## Calculated minimum direct gaps of crystals that contain zirconium

For 19 crystals that contain zirconium, we calculated the minimum direct gaps with mBJ in VASP 6.6.1, and the results are collected in the table below. Structural relaxation had been carried out beforehand with PBE. Mean atomic masses were taken from the formulas and are not results of the calculations. Calculations of this kind do not show whether all of these crystals can be made, and some of them exist only on paper.

| crystal | structure | mean atomic mass (u) | minimum direct gap (eV) |
|---|---|---|---|
| Zr2Pb2Se5S | Amm2 | 102.4 | 0.607 |
| Zr2HfPb3O9 | P4/mmm | 75.1 | 3.475 |
| ZrSnPb2O6 | R3m | 72.0 | 3.885 |
| ZrHfO4 | P4/mmm | 55.6 | 4.606 |
| ZrC | zinc blende | 51.6 | 1.236 |
| ZrHf2SiO8 | Amm2 | 50.4 | 4.773 |
| Zr3HfO8 | P1 | 48.3 | 4.765 |
| Zr3HfO8 | P-4m2 | 48.3 | 5.083 |
| Zr2HfGeO8 | Pmm2 | 46.8 | 2.238 |
| ZrSO | P2_13 | 46.4 | 3.743 |
| SrZrO3 | cubic perovskite | 45.4 | 4.690 |
| Sr2ZrTiO6 | Amm2 | 41.0 | 4.029 |
| NaYZr2O6 | Fm-3m | 39.0 | 3.154 |
| CaZrO3 | P4mm | 35.9 | 4.900 |
| Zr2SiGeO8 | Cmm2 | 34.3 | 3.991 |
| Zr3Si3N8 | R-3m | 33.6 | 2.425 |
| Zr2TiSiO8 | Cmm2 | 32.2 | 3.127 |
| ZrSiO4 | P-42_1m | 30.6 | 4.102 |
| ZrSiO4 | I4_1/a | 30.6 | 5.204 |

The minimum direct gap ranges from 0.607 eV for Zr2Pb2Se5S to 5.204 eV for ZrSiO4 (I4_1/a). In the present data, mean atomic mass and minimum direct gap vary largely independently of each other. A mean minimum direct gap of 4.110 eV is found for the 16 crystals that contain oxygen, and one of 1.423 eV for all others.